Computed formation energy, mean nearest-neighbour distance and maximum zone-centre phonon frequency without LO shift for crystals of three elements

The entries in the table are the formation energy, mean nearest-neighbour distance and maximum zone-centre phonon frequency without LO shift of 11 crystals of three elements, computed with PET-MAD-S 1.6 in UPET.

```
crystal,formation energy (eV/atom),mean nearest-neighbour distance (Å),"max. phonon at Γ, no LO shift (cm⁻¹)"
BaMgC4 (Cmmm),0.189,1.693,1924.6
B2PN (P3m1),-0.311,1.696,1001.2
CaSnN2 (R-3m),-0.042,2.044,822.2
Hf4TiC5 (C2/m),-1.091,2.268,659.5
Nb4MoN5 (Immm),-0.956,2.170,560.8
ZrCuSi2 (P4/nmm),-0.551,2.534,364.9
Li2Zn5Pt5 (Cmm2),-0.452,2.551,362.5
GaInS3 (R32),-0.689,2.478,361.0
Zr3HfSi4 (Pmm2),-0.542,2.711,356.6
Li2MgSn (Heusler),-0.374,2.866,348.2
Pb3SeS2 (Immm),-0.695,2.993,200.3
```

The maximum zone-centre phonon frequency without LO shift ranges from 200.3 cm⁻¹ for Pb3SeS2 to 1924.6 cm⁻¹ for BaMgC4. If the crystals are compared in pairs, the one with the higher maximum zone-centre phonon frequency without LO shift mostly has the smaller mean nearest-neighbour distance. Hf4TiC5 and Nb4MoN5 go against this trend. Hf4TiC5 has the higher maximum zone-centre phonon frequency without LO shift of the two (659.5 cm⁻¹ against 560.8 cm⁻¹), yet its mean nearest-neighbour distance, 2.268 Å, is larger than that of Nb4MoN5, 2.170 Å.